Calculated values of the distance to the site's neighbours and change in volume per atom follow for 20 point defects in crystals that contain germanium. The method is PET-OMAD-S, and the program is UPET.

```
crystal      crystal structure                                             defect  mean distance to neighbours (Å)  change in volume (%)
Si2GeN4                    R3m                         Al-doped, cell of 28 atoms                           1.8646                  0.24
SiGe4C5                     Cm                         Ga-doped, cell of 30 atoms                           2.0161                 −0.01
GeO2                    rutile                                            6.25% F                           2.0662                  2.11
Si3Ge2                    R-3m                          B-doped, cell of 30 atoms                           2.1118                 −2.84
Si3Ge7                     R3m                          B-doped, cell of 30 atoms                           2.1265                 −2.96
Si4GeC3                  P-43m                                           6.25% Ga                           2.1353                  0.67
Si4Ge2SnC3                 R3m                         As-doped, cell of 40 atoms                           2.3281                  0.23
BeGeAs2                    R3m                          P-doped, cell of 28 atoms                           2.3390                 −0.99
Si3Ge5Sn2                 Imm2                                               4% P                           2.3726                 −0.47
Si5Ge3                      Cm                         Ga-doped, cell of 32 atoms                           2.3859                  0.09
Si3Ge4Sn                   R3m                                             25% As                           2.4871                  1.53
Si3Ge2Sn                  P3m1                         As-doped, cell of 24 atoms                           2.5005                  0.59
SiGeSn2                   P3m1                         Al-doped, cell of 32 atoms                           2.5804                  0.11
Ni4Si3Ge                    Pm                         Pb-doped, cell of 32 atoms                           2.6249                  2.68
MoGe2                     Pnma                                           12.5% Si                           2.7421                 −1.20
ZrTi3Si3Ge                  Pm  16.7% Sb, +2.4% biaxial strain in the (001) plane                           2.7651                  2.39
Ti3NbSi2Ge2               Pmmm                                             25% Sb                           2.9015                  4.66
Mg5Ge                      R32                         Zn-doped, cell of 24 atoms                           3.0388                 −1.69
Ca2Ge                     Pnma                                           12.5% As                           3.1906                  0.09
Ca2CdGe                   Fmmm                                           12.5% Hf                           3.2864                 −3.98
```

The distance to the site's neighbours ranges from 1.8646 Å for Al-doped Si2GeN4 to 3.2864 Å for Ca2CdGe with 12.5% Hf. In this table, the distance to the site's neighbours and the change in volume per atom show no clear relation. The 14 crystals that contain silicon have a mean distance to the site's neighbours of 2.3715 Å. The others have a mean of 2.7772 Å.